The calculations used PBEsol in GPAW and cover 7 crystals that contain thallium. For each, the table gives the volume per atom, formation energy, band gap and density.

\begin{tabular}{lrrrrr}
\hline
crystal & structure & volume per atom (Å³) & formation energy (eV/atom) & band gap (eV) & density (g/cm³) \\
\hline
Tl2PbSe3 & C2/m & 26.9 & -0.333 & 0.000 & 8.766 \\
AlGaTlSb3 & P3m1 & 31.2 & -0.010 & 0.000 & 5.919 \\
Ga2Tl2SeS3 & Pma2 & 23.5 & -0.582 & 0.370 & 6.378 \\
MnTlF3 & cubic perovskite & 15.2 & -1.999 & 0.716 & 6.919 \\
TlBiI4 & Cmmm & 45.9 & -0.654 & 0.735 & 5.547 \\
LaTlSe2 & R-3m & 30.7 & -1.384 & 1.401 & 6.768 \\
MgTlCl3 & P6\_3/mmc & 24.6 & -1.540 & 4.204 & 4.520 \\
\hline
\end{tabular}

On the whole, the band gap and the formation energy move in opposite directions, with a larger band gap mostly matching a lower formation energy. The tendency does not hold for LaTlSe2 and MnTlF3. Although LaTlSe2 has a larger band gap, 1.401 eV compared with 0.716 eV, its formation energy of -1.384 eV/atom is higher than the -1.999 eV/atom of MnTlF3. Measured band gaps are usually larger than those obtained with PBEsol.